The table below lists the density, net spin moment per atom and band gap of 6 crystals of space group P2_1/c. All values were calculated with PBEsol in GPAW 26.7.0.

```json
[
  {"crystal": "CrF2", "density (g/cm³)": 3.844, "net moment per atom (μB)": 1.333, "band gap (eV)": 0.7},
  {"crystal": "TiMnS4", "density (g/cm³)": 4.108, "net moment per atom (μB)": 0.332, "band gap (eV)": 0.0},
  {"crystal": "CoNiF4", "density (g/cm³)": 4.804, "net moment per atom (μB)": 0.000, "band gap (eV)": 0.4},
  {"crystal": "HfVO4", "density (g/cm³)": 7.298, "net moment per atom (μB)": 0.167, "band gap (eV)": 0.0},
  {"crystal": "MnTeSe", "density (g/cm³)": 7.415, "net moment per atom (μB)": 0.312, "band gap (eV)": 0.0},
  {"crystal": "TaFeO4", "density (g/cm³)": 7.434, "net moment per atom (μB)": 0.814, "band gap (eV)": 0.0}
]
```

The highest density belongs to TaFeO4 (7.434 g/cm³), and the lowest to CrF2 (3.844 g/cm³). As a general tendency, the band gap is smaller where the density is higher. CoNiF4 and TiMnS4 go against this. With 4.804 g/cm³, CoNiF4 has the higher density (for TiMnS4 it is 4.108 g/cm³), but the band gap of CoNiF4, 0.4 eV, is larger than that of TiMnS4, 0.0 eV.